**A table of density and lattice parameter a for crystals of the CsCl type**

This table covers 7 crystals of the CsCl type. The density and lattice parameter a shown for each were computed with PBEsol+SOC, and the runs were done in the unnamed plane-wave code.

```
crystal,density (g/cm³),a (Å)
ThSn,10.429,3.82
TlP,9.248,3.48
ThBi,12.541,3.88
ThAs,10.910,3.60
ThP,10.130,3.51
TlBi,11.385,3.92
ThSb,10.650,3.81
```

As a rule, the density is higher where the lattice parameter a is larger, with some exceptions. Compare ThSn and ThAs. The lattice parameter a is larger for ThSn (3.82 Å against 3.60 Å), but the density of ThSn is lower (10.429 g/cm³ against 10.910 g/cm³), contrary to the trend. In the series ThP 10.130 g/cm³, ThAs 10.910 g/cm³, ThSb 10.650 g/cm³, ThBi 12.541 g/cm³, with one element changing down its group, the density does not follow a single direction. The density is highest for ThBi, with 12.541 g/cm³, and lowest for TlP, with 9.248 g/cm³.